## Crystals of space group P-3m1: minimum direct gaps

I calculated the minimum direct gaps of 12 crystals of space group P-3m1 with PBEsol, using Quantum ESPRESSO, and the table lists the results. The mean atomic mass in the table is not a result of the calculations. It follows directly from the formula.

```
crystal    minimum direct gap (eV)  mean atomic mass (u)
KAlMo2O8                     3.959                  32.2
BaCa2F6                      6.880                  36.8
Na2PtF6                      2.391                  39.4
K2PtF6                       2.542                  43.0
Sr2CaO3                      3.406                  43.9
ScTlMo2O8                    3.509                  47.4
Cs2TiF6                      5.056                  47.5
SiGe                         0.609                  50.4
Rb2PtF6                      2.611                  53.3
Ca3Sb2                       0.943                  72.8
SrMg2Sb2                     1.540                  76.0
Pb6Te5Se                     0.539                 163.3
```

I find the largest minimum direct gap for BaCa2F6 and the smallest for Pb6Te5Se, at 6.880 eV and 0.539 eV respectively. I see a general tendency for the minimum direct gap to be smaller in crystals whose mean atomic mass is higher.

Compare Cs2TiF6 and Na2PtF6. Although the mean atomic mass of Cs2TiF6 (47.5 u) is higher than that of Na2PtF6 (39.4 u), the minimum direct gap of Cs2TiF6 (5.056 eV) is larger than that of Na2PtF6 (2.391 eV). In the series Na2PtF6 2.391 eV, K2PtF6 2.542 eV, Rb2PtF6 2.611 eV a single element is replaced by the next one down its group each time, and each replacement raises the minimum direct gap.